We look at 7 films with (10-10) faces. The table gives their surface energy relative to the bulk and H2, electron affinity and ionisation energy. The values were calculated in GPAW 26.7.0 with PBEsol.

\begin{tabular}{lrrrrr}
\hline
crystal & crystal structure & film & surface energy against bulk and H2 (J/m²) & electron affinity (eV) & ionisation energy (eV) \\
\hline
Ge3Sn(10-10) & P-3m1 & 14.4 Å, H-capped & 0.33 & 4.08 & 4.201 \\
Si(10-10) & P6\_3/mmc & 6.6 Å, H-capped & 0.18 & 3.69 & 4.649 \\
Ge(10-10) & P6\_3/mmc & 3.5 Å, H-capped & 0.29 & 3.36 & 4.773 \\
SiGe3(10-10) & P6\_3mc & 3.4 Å, H-capped & 0.25 & 3.24 & 4.852 \\
SnC(10-10) & wurtzite & 6.1 Å, H-capped & -0.17 & 2.33 & 4.612 \\
SiC(10-10) & wurtzite & 8.0 Å, H-capped & 0.00 & 2.15 & 4.965 \\
C(10-10) & P6\_3/mmc & 10.8 Å, H-capped & -0.65 & 0.86 & 2.920 \\
\hline
\end{tabular}

Of all the crystals, SiC(10-10) has the highest ionisation energy. It is 4.965 eV. At the other end stands C(10-10), with 2.920 eV. Sort the crystals by surface energy relative to the bulk and H2. The ionisation energy then rises and falls without a clear trend. Take the 3 crystals that contain silicon. Their ionisation energy is 4.822 eV on average. The remaining crystals average 4.127 eV.